The entries in the table are the substitution energy and distance to the site's neighbours of 7 point defects in crystals that contain germanium, computed with MACE-MPA-0 in MACE.

| crystal | crystal structure | defect | substitution energy (eV) | mean distance to neighbours (Å) |
|---|---|---|---|---|
| GeSb2Te3Se | – | Pb-doped, sheet, cell of 28 atoms | −0.387 | 3.186 |
| Ni2Ge | P6_3/mmc | Pt-doped, cell of 36 atoms | −0.037 | 2.684 |
| Si3Ge5Sn2 | I-4m2 | Al-doped, cell of 30 atoms | −0.100 | 2.507 |
| Ge2PBr | – | Si-doped, sheet, cell of 32 atoms | 0.399 | 2.474 |
| Si5Ge2C | R3m | Ga-doped, cell of 32 atoms | 0.128 | 2.372 |
| BeGeP2 | I-42d | Al-doped, cell of 32 atoms | 0.049 | 2.352 |
| Hf2SiGeO8 | I-4 | Zr-doped, cell of 24 atoms | 0.534 | 2.236 |

- The distance to the site's neighbours and the substitution energy run roughly against each other: a larger distance to the site's neighbours usually comes with a lower substitution energy.
- An exception is found in Si-doped Ge2PBr and Al-doped BeGeP2, where the crystal with the larger distance to the site's neighbours, Si-doped Ge2PBr (2.474 Å against 2.352 Å), has the higher substitution energy, 0.399 eV against 0.049 eV.
- The substitution energy ranges from −0.387 eV for Pb-doped GeSb2Te3Se to 0.534 eV for Zr-doped Hf2SiGeO8.

We treat the defects as neutral and give their energies for the exchange of atoms with the pure elements.